For a first look at crystals that contain hafnium, the table shows the band gaps of 8 of them, as calculated with r2SCAN in the unnamed plane-wave code. The crystal structures themselves come from an earlier relaxation with r2SCAN+D3(BJ), a separate method. You do not need a calculation for the mean atomic mass: it comes straight from the formula.

| crystal | structure | mean atomic mass (u) | band gap (eV) |
|---|---|---|---|
| HfTiTe6 | Pm | 123.99 | 0.000 |
| Hf2ReWSe3S5 | Pm | 93.69 | 0.000 |
| HfTiSe6 | Pm | 87.52 | 0.335 |
| Hf2TiWSe3S5 | Pm | 82.16 | 0.000 |
| HfTaNb2S8 | C2/m | 66.81 | 0.000 |
| HfTiS6 | Pm | 52.34 | 0.855 |
| NaHf2HO5 | Cm | 51.22 | 3.495 |
| HfTiO6 | Pm | 40.29 | 2.532 |

Look at the series HfTiO6 2.532 eV, HfTiS6 0.855 eV, HfTiSe6 0.335 eV, HfTiTe6 0.000 eV. Only one element is swapped, each time for the next one down its group, and the band gap goes down every time. Crystals with a larger band gap mostly have a lower mean atomic mass.

Here is one case that does not fit: the band gap is 0.335 eV for HfTiSe6 and 0.000 eV for HfTaNb2S8, while the mean atomic mass is 87.52 u for HfTiSe6 and 66.81 u for HfTaNb2S8, so HfTiSe6 has the higher mean atomic mass of the two. On average, the band gap is 0.214 eV for the 4 crystals that contain sulfur and 1.591 eV for the remaining ones.